## Crystals of three elements: calculated densities of states near the Fermi level

This table covers 21 crystals of three elements. The columns give densities of states near the Fermi level, calculated with WC using FLEUR. Structure relaxation was done separately, with PBE. The mean atomic mass is not a result of the calculations. It follows from the formula.

| crystal | DOS within 0.2 eV of the Fermi level (states/eV per atom) | mean atomic mass (u) |
|---|---|---|
| MnCr2Fe (P4/mmm) | 2.390 | 53.69 |
| MnFeW2 (P4/mmm) | 1.133 | 119.62 |
| Fe2NiPt3 (P2/m) | 0.969 | 125.94 |
| Ti3C2F (P-4m2) | 0.847 | 31.10 |
| ZnPt6Sn (P4/mmm) | 0.722 | 169.32 |
| FeCo2Te4 (C2/m) | 0.706 | 97.73 |
| AlWN2 (P3m1) | 0.682 | 59.71 |
| TaMo3N4 (R-3m) | 0.660 | 65.60 |
| Sc3PbC (Pm-3m) | 0.522 | 70.82 |
| Ti4CrN5 (R-3m) | 0.436 | 31.35 |
| Ga2SbAs (P-4m2) | 0.402 | 84.03 |
| LaNi2P2 (I4/mmm) | 0.388 | 63.65 |
| VMo2Si6 (Fmmm) | 0.353 | 45.71 |
| Cd5Te4Se (C2/m) | 0.331 | 115.14 |
| CoRuSi4 (R-3m) | 0.329 | 45.39 |
| AlNi2As (Pmn2_1) | 0.318 | 54.82 |
| MgTaO3 (cubic perovskite) | 0.304 | 50.65 |
| NiPtGe2 (Pmc2_1) | 0.303 | 99.76 |
| AlInO3 (cubic perovskite) | 0.281 | 37.96 |
| Ni2SiGe (Pmn2_1) | 0.279 | 54.53 |
| Ge2Sn3Pb (P3m1) | 0.209 | 118.10 |

Knowing the mean atomic mass of a crystal here says little about its density of states near the Fermi level. Of all entries, MnCr2Fe has the highest density of states near the Fermi level (2.390 states/eV per atom). Ge2Sn3Pb has the lowest (0.209 states/eV per atom).